**Table of volume per atom and minimum optical phonon frequency for crystals of three elements**

The table lists 7 crystals of three elements with their volume per atom and minimum optical phonon frequency. All values were calculated with PET-MAD-S 1.6 in UPET.

| crystal | volume per atom (Å³) | min. optical phonon at Γ (cm⁻¹) |
|---|---|---|
| GePb2C (P3m1) | 25.285 | 42.7 |
| HfGeN2 (P4/mmm) | 11.625 | -227.6 |
| TiAl2Mo (P3m1) | 15.981 | -112.7 |
| W3MoSe12 (P4) | 28.569 | -43.8 |
| Sc3SnB (Pm-3m) | 20.042 | 125.8 |
| WSn2O5 (C2/m) | 16.687 | 50.4 |
| HfSi4C5 (P3m1) | 11.428 | 56.1 |

The minimum optical phonon frequency ranges from -227.6 cm⁻¹ for HfGeN2 to 125.8 cm⁻¹ for Sc3SnB. No clear pattern connects the minimum optical phonon frequency with the volume per atom in this table. Look for negative numbers in the frequency column. Each one is an imaginary frequency. A structure with such a frequency is not stable in this form.